# Calculated density, formation energy and lattice parameter a of crystals of space group P6_3/mmc that contain ruthenium

Scope: 6 crystals of space group P6_3/mmc that contain ruthenium. Quantities: density, formation energy and lattice parameter a. Method: SevenNet-0, run in SevenNet. The mean atomic mass is given for reference. It comes from the formula, not from the calculations.

```
crystal	density (g/cm³)	mean atomic mass (u)	formation energy (eV/atom)	a (Å)
Ru2Si	9.5	77	-0.3415	4.225
YRu2	8.9	97	-0.3175	5.272
ZrRu2	9.7	98	-0.3716	5.186
Rh3Ru	12.0	102	0.0297	5.471
TaRu3	13.5	121	-0.2300	5.596
Ru3Re	14.3	122	-0.0994	5.501
```

Of all entries, TaRu3 has the largest lattice parameter a (5.596 Å). The smallest belongs to Ru2Si (4.225 Å). The lattice parameter a and the mean atomic mass tend to rise together. Where the lattice parameter a is larger, the mean atomic mass is mostly higher. Compare YRu2 and ZrRu2. The lattice parameter a is 5.272 Å for YRu2 and 5.186 Å for ZrRu2, and the mean atomic mass is 97 u for YRu2 and 98 u for ZrRu2. The crystal with the larger lattice parameter a thus has the lower mean atomic mass, against the tendency.